For 8 crystals that contain magnesium, the minimum direct gap, refractive index at 589 nm and median optical transition energy given here come from TASK calculations run in VASP 6.6.1. The crystal structures were relaxed beforehand with HSE06.

```
crystal     structure  minimum direct gap (eV)  refractive index at 589 nm  median optical transition energy (eV)
Mg4ZnHgAs4       P3m1                      1.1                         3.7                                    4.6
MgSiAs2         I-42d                      2.1                         2.9                                    5.5
Mg5HgO6         P-6m2                      0.7                         1.6                                    8.1
Mg3BN3         P4/mmm                      1.7                         2.1                                    9.2
Mg5CdO6         P-6m2                      3.2                         1.6                                   12.6
Mg5ZnO6         P-6m2                      4.7                         1.6                                   13.1
MgSiO3            R-3                      9.0                         1.6                                   16.4
MgSiO3           Cmcm                      7.6                         1.7                                   16.5
```

MgSiO3 (Cmcm) has the highest median optical transition energy in the table (16.5 eV), and Mg4ZnHgAs4 has the lowest median optical transition energy (4.6 eV). Where the minimum direct gap is larger, the median optical transition energy is mostly higher too. The tendency does not hold for Mg4ZnHgAs4 and Mg5HgO6. With a larger minimum direct gap (1.1 eV against 0.7 eV), Mg4ZnHgAs4 still has a lower median optical transition energy (4.6 eV against 8.1 eV). For the 5 crystals that contain oxygen, the mean median optical transition energy comes to 13.3 eV, while the other crystals give 6.4 eV.